# Point defects in crystals that contain sulfur: maximum gap near the Fermi level and substitution energy

This section collects maximum gap near the Fermi level and substitution energy for 14 point defects in crystals that contain sulfur. All values are my own rVV10 results from VASP.

```
crystal,crystal structure,defect,max. gap near the Fermi level (eV),substitution energy (eV)
Ge4TeSe2S,Pm,"I-doped, cell of 32 atoms",0.50,0.497
WMo3S8,P-6m2,"Se-doped, cell of 36 atoms",0.77,0.682
Ge2SeS,Pmn2_1,"N-doped, cell of 32 atoms",0.96,2.281
W2Mo2TeS7,Cm,"P-doped, cell of 24 atoms",0.60,1.717
WMoSe3S,Pmn2_1,"V-doped, cell of 24 atoms",0.59,0.035
WS2,P6_3/mmc,"Lu-doped, cell of 24 atoms",0.36,0.573
SnS2,P6_3mc,"Ca-doped, cell of 24 atoms",0.44,-0.629
Sb2S3,Pnma,"Se-doped, cell of 40 atoms",1.15,0.292
SnS,Pnma,"P-doped, +2.4% biaxial strain in the (100) plane, cell of 32 atoms",0.86,1.935
W2SeS3,P3m1,"I-doped, cell of 24 atoms",0.43,2.362
Bi4Se3S3,Pm,"Pb-doped, cell of 40 atoms",1.14,0.455
SiS2,CdI2 type,"Te-doped, cell of 72 atoms",0.92,1.672
Zr2Hf3SeS9,Cm,"P-doped, cell of 30 atoms",0.49,2.558
WMoS4,P-6m2,"I-doped, cell of 24 atoms",0.58,2.327
```

I find the largest value of maximum gap near the Fermi level for Se-doped Sb2S3, 1.15 eV, and the smallest for Lu-doped WS2, 0.36 eV. I see no clear relation between substitution energy and maximum gap near the Fermi level in this table. Mean maximum gap near the Fermi level: 0.55 eV for the 6 crystals that contain tungsten, 0.81 eV for the rest. The energies below are for neutral defects, taking the pure elements as the source and sink of the exchanged atoms.